# Surface energy, work function and density of states near the Fermi level computed for films that contain yttrium

Values of surface energy, work function and density of states near the Fermi level for 14 films that contain yttrium follow. They were calculated with PBEsol in GPAW.

| crystal | crystal structure | film | surface energy (J/m²) | work function (eV) | DOS within 0.2 eV of the Fermi level (states/eV per atom) |
|---|---|---|---|---|---|
| YB12(001) | Fm-3m | 3.7 Å | 3.789 | 5.881 | 0.371 |
| YNiSi3(100) | Cmmm | 5.8 Å | 1.755 | 4.374 | 0.495 |
| YGa3Pt(100) | I-4m2 | 8.1 Å | 1.318 | 4.171 | 0.470 |
| YNi2B2C(100) | I4/mmm | 5.3 Å | 2.454 | 4.157 | 0.507 |
| YSb(001) | rock salt | 15.3 Å | 0.645 | 4.136 | 0.145 |
| YP(001) | rock salt | 11.2 Å | 0.853 | 4.059 | 0.090 |
| YAs(001) | rock salt | 11.5 Å | 0.775 | 4.053 | 0.101 |
| YAl3(0001) | P6_3/mmc | 4.6 Å | 1.272 | 3.670 | 0.389 |
| YTiGe(100) | P4/nmm | 10.0 Å | 1.732 | 3.638 | 1.290 |
| Y2Mn2AlSb(010) | Amm2 | 7.9 Å | 1.225 | 3.438 | 0.853 |
| Y5Ru2(001) | C2/c | 7.1 Å | 1.368 | 3.299 | 0.846 |
| YTaSi2(010) | Pmc2_1 | 10.6 Å | 1.741 | 3.282 | 0.590 |
| LuY(10-10) | R-3m | 6.0 Å | 1.204 | 3.025 | 2.392 |
| Y2C(10-11) | R-3m | 6.1 Å | 1.290 | 2.813 | 1.340 |

At 5.881 eV, the work function of YB12(001) is the largest work function in the table. At 2.813 eV, that of Y2C(10-11) is the smallest work function. On the whole, the work function is smaller where the density of states near the Fermi level is higher. Compared with YAs(001), YNiSi3(100) has the higher density of states near the Fermi level (0.495 states/eV per atom against 0.101 states/eV per atom), yet its work function of 4.374 eV is larger than the 4.053 eV of YAs(001).